Density of states near the Fermi level and work function of films with (001) faces

Using SIESTA at the PBE level, we obtained the density of states near the Fermi level and work function of 10 films with (001) faces, as listed below. The crystal structures used here had previously been relaxed with LDA.

| crystal | crystal structure | film | DOS within 0.2 eV of the Fermi level (states/eV per atom) | work function (eV) |
|---|---|---|---|---|
| Ni2CuPt2Ir(001) | – | 12 Å, Ir at the surface | 1.40 | 5.37 |
| Co4Cu(001) | Immm | 18.2 Å | 0.99 | 4.01 |
| HfTiAg(001) | – | 12 Å, Hf at the surface | 1.02 | 3.56 |
| Au2W7(001) | – | 14 Å, Au at the surface | 0.69 | 4.81 |
| HfGe2(001) | Cmcm | 9.3 Å | 0.35 | 4.06 |
| HfC(001) | rock salt | 6.9 Å | 0.16 | 3.64 |
| ZrTiAg(001) | – | 12 Å, Zr at the surface | 1.03 | 3.37 |
| Ti2W7(001) | – | 14 Å, Ti at the surface | 0.78 | 2.58 |
| W(001) | – | 14 Å, W at the surface | 0.70 | 3.56 |
| CuSe2(001) | Pa-3 | 6.0 Å | 0.82 | 5.25 |

No clear relation between density of states near the Fermi level and work function is apparent in this table. Ni2CuPt2Ir(001) shows the highest density of states near the Fermi level in the set, 1.40 states/eV per atom, and HfC(001) the lowest, 0.16 states/eV per atom.